### Calculated volume per atom and density of crystals of space group Cm

Calculated with BEEF-vdW in VASP 6.6.1, the volume per atom and density of 8 crystals of space group Cm are summarized in the following table.

\begin{tabular}{lrr}
\hline
crystal & volume per atom (Å³) & density (g/cm³) \\
\hline
TaW2CN2 & 10.64 & 15.318 \\
NbW2CN2 & 10.62 & 13.042 \\
Cu2HgSnTeSeS2 & 25.79 & 5.772 \\
Cu4GeSnTe6 & 29.46 & 5.689 \\
Cu2HgSiTeSeS2 & 23.52 & 5.529 \\
TaNb2Al7Ni2 & 15.31 & 6.082 \\
Zr4Si3Ge5 & 17.86 & 6.293 \\
ZnCu2SnSe3S & 23.61 & 5.101 \\
\hline
\end{tabular}

There is a clear tendency for the volume per atom to be smaller in crystals whose density is higher. For Cu2HgSnTeSeS2 and Cu2HgSiTeSeS2, the trend does not hold: the density is 5.772 g/cm³ for Cu2HgSnTeSeS2 and 5.529 g/cm³ for Cu2HgSiTeSeS2, whereas the volume per atom is 25.79 Å³ and 23.52 Å³, respectively, so the volume per atom of Cu2HgSnTeSeS2 is larger. In the comparison between Cu2HgSnTeSeS2 and Cu2HgSiTeSeS2, the larger volume per atom of Cu2HgSnTeSeS2 is more than offset by its heavier atoms: 89.6 u on average against 78.3 u. Density being mean atomic mass divided by volume per atom, Cu2HgSnTeSeS2 is the denser crystal. Likewise, Cu4GeSnTe6 shows a higher density than ZnCu2SnSe3S (5.689 g/cm³ and 5.101 g/cm³, respectively) but a volume per atom that is larger (29.46 Å³ against 23.61 Å³). Although Cu4GeSnTe6 has the larger volume per atom, it is the denser of the two because its atoms are heavier on average (100.9 u against 72.5 u for ZnCu2SnSe3S). Density is the mean atomic mass divided by the volume per atom, so the higher mean mass outweighs the larger volume.